This memo covers 7 crystals of space group I-4m2. Their densities of states near the Fermi level were calculated with VASP using AM05, and the results are tabulated below. Structural relaxation was carried out separately, with PBEsol, prior to these calculations. Mean atomic mass is included for reference. It is set by the formula and is not a calculated quantity.

```
crystal    mean atomic mass (u)  DOS within 0.2 eV of the Fermi level (states/eV per atom)
Ag2PdGeO4                    57                                                      0.353
Ag2PdSiO4                    52                                                      0.335
NbWCN                        76                                                      0.502
B3SbN2                       30                                                      0.209
Ag2PdPbO4                    74                                                      0.438
SrNiCuAs2                    72                                                      0.380
Ag2PdSnO4                    63                                                      0.317
```

There is a general tendency for the density of states near the Fermi level to be higher where the mean atomic mass is higher. Ag2PdSnO4 and Ag2PdGeO4 are an exception: the mean atomic mass of Ag2PdSnO4 is higher (63 u against 57 u), but its density of states near the Fermi level of 0.317 states/eV per atom is lower than that of Ag2PdGeO4 (0.353 states/eV per atom). In the series Ag2PdSiO4 0.335 states/eV per atom, Ag2PdGeO4 0.353 states/eV per atom, Ag2PdSnO4 0.317 states/eV per atom, Ag2PdPbO4 0.438 states/eV per atom, one element is replaced by the next one down its group, but the density of states near the Fermi level neither rises nor falls throughout.

Whether each of these crystals can actually be prepared is not shown by such calculations, and some of them are purely hypothetical.